Computed elastic constant C44 and longitudinal speed of sound for crystals that contain antimony

Below are elastic constant C44 and longitudinal speed of sound of 16 crystals that contain antimony, calculated with PET-OMat-S+D3(BJ) using UPET. These results say nothing about whether each crystal can be synthesised, and a few of them exist only on paper.

| crystal | C44 (GPa) | longitudinal speed of sound (km/s) |
|---|---|---|
| Cs5Sr2Sb3 (I4/mmm) | 7.9 | 2.553 |
| AlGa2In3Sb6 (P3m1) | 17.0 | 3.639 |
| AlIn3Sb3P (R3m) | 19.4 | 3.947 |
| Ga2InSb3 (P3m1) | 20.5 | 3.712 |
| Ga2In3Sb2As3 (R3m) | 21.8 | 3.877 |
| Al5BiSb4 (R3m) | 24.2 | 4.352 |
| Bi3Sb5 (R3m) | 24.3 | 2.839 |
| AlGa4Sb5 (R3m) | 26.3 | 4.110 |
| In4Sb3P (P-43m) | 27.6 | 3.666 |
| Ga4InSbAs4 (R3m) | 27.9 | 4.333 |
| Cu3SbS3 (R3c) | 29.2 | 3.612 |
| VRuSb (half-Heusler) | 40.5 | 5.066 |
| Al4Sb2AsP (I-42m) | 44.3 | 5.441 |
| TaRuSb (half-Heusler) | 60.6 | 4.993 |
| NbRuSb (half-Heusler) | 65.5 | 5.527 |
| B2SbAs (P3m1) | 82.2 | 6.527 |

A higher elastic constant C44 usually goes with a higher longitudinal speed of sound. Cu3SbS3 and AlIn3Sb3P go against this: Cu3SbS3 has the higher elastic constant C44 (29.2 GPa vs 19.4 GPa), yet its longitudinal speed of sound is lower (3.612 km/s vs 3.947 km/s). Bi3Sb5 and Ga2InSb3 also break the trend: Bi3Sb5 has the higher elastic constant C44 (24.3 GPa against 20.5 GPa), yet its longitudinal speed of sound is lower (2.839 km/s against 3.712 km/s). The highest longitudinal speed of sound belongs to B2SbAs (6.527 km/s) and the lowest to Cs5Sr2Sb3 (2.553 km/s). Going down the group (VRuSb 5.066 km/s, NbRuSb 5.527 km/s, TaRuSb 4.993 km/s), the longitudinal speed of sound does not change in one direction.